The table gives bulk modulus, transverse speed of sound, elastic constant C33 and Poisson's ratio for 14 crystals that contain nickel, calculated with PET-OMat-S in UPET 0.3.1.

```
crystal      structure  bulk modulus (GPa)  transverse speed of sound (km/s)  C33 (GPa)  Poisson's ratio
Al3NiCu           P3m1               119.6                              4.07        274            0.231
TiCoNi3Si10        R3m               137.7                              3.46        222            0.327
Co3Ni3Ru           R3m               187.6                              3.30        363            0.268
LiAl3Ni12       P4/mmm               171.1                              3.18        213            0.309
MnFe7CoNi5        P4mm               141.2                              3.08        229            0.260
MnFeCo3Ni3       P-4m2               168.2                              3.07        225            0.291
TaNi6Si3Ge3      P-6m2               164.1                              2.98        351            0.303
Cd2Fe3Ni3C2       P4mm               169.4                              2.82        285            0.323
TaNi3           I4/mmm               224.5                              2.74        311            0.323
GdNiSi          P4/nmm                86.6                              2.47        122            0.277
CoNiMo            P3m1               193.9                              2.34        382            0.378
Fe2Ni2Pt5Si     P4/mmm               194.4                              1.96        250            0.366
NiAgAu4Sn6        P3m1                70.0                              1.40        124            0.369
La3Ni2             R-3                43.0                              0.99         57            0.425
```

The lowest bulk modulus is that of La3Ni2, 43.0 GPa. The highest is that of TaNi3, 224.5 GPa. Crystals with a higher elastic constant C33 mostly have a higher bulk modulus as well. Not every pair follows the tendency. Al3NiCu has a higher elastic constant C33 than LiAl3Ni12 (274 GPa and 213 GPa), but its bulk modulus is lower (119.6 GPa and 171.1 GPa).